**Computed density and lattice parameter a for a set of crystals of space group I-42d that contain arsenic**

Calculated values of density and lattice parameter a are reported here for 7 crystals of space group I-42d that contain arsenic. They were obtained with GPAW at the MS2 level.

| crystal | density (g/cm³) | a (Å) |
|---|---|---|
| BeSiAs2 | 4.11 | 5.329 |
| BeGeAs2 | 4.88 | 5.394 |
| ZnSiAs2 | 4.73 | 5.592 |
| CdSiAs2 | 5.08 | 5.887 |
| MgSiAs2 | 3.58 | 5.915 |
| CdGeAs2 | 5.56 | 5.950 |
| MgGeAs2 | 4.15 | 5.957 |

The values of lattice parameter a span the interval between 5.329 Å, for BeSiAs2, and 5.957 Å, for MgGeAs2. The density and the lattice parameter a do not appear to be correlated in any obvious way for these crystals.